Computed effective electron masses for crystals that contain titanium

This entry gives the calculated effective electron masses for 7 crystals that contain titanium, obtained with PBEsol+U in SIESTA. The calculations use crystal structures relaxed beforehand with another method, PBEsol. The mean atomic mass listed here derives from the formula and needs no calculation.

```
crystal,mean atomic mass (u),electron mass (mₑ)
SrY2TiO6 (R32),40.9,0.94
BaSrTiSnO6 (P4/mmm),48.8,0.69
Ba2TiSnO6 (P4/mmm),53.7,0.30
KScTi2O6 (Pmm2),27.6,1.49
BaTi2PbO6 (Amm2),53.6,0.80
Y2TiPbO6 (R32),52.9,2.38
TiSnPb2O6 (Pmm2),67.7,0.52
```

The effective electron mass ranges from 0.30 mₑ for Ba2TiSnO6 to 2.38 mₑ for Y2TiPbO6. The mean atomic mass and the effective electron mass mostly run in opposite directions: a higher mean atomic mass usually comes with a smaller effective electron mass. Compared with SrY2TiO6, Y2TiPbO6 has a higher mean atomic mass (52.9 u against 40.9 u) and still an effective electron mass that is larger (2.38 mₑ against 0.94 mₑ). Among the crystals that contain tin, 3 in number, the effective electron mass averages 0.50 mₑ. Among the rest it averages 1.40 mₑ.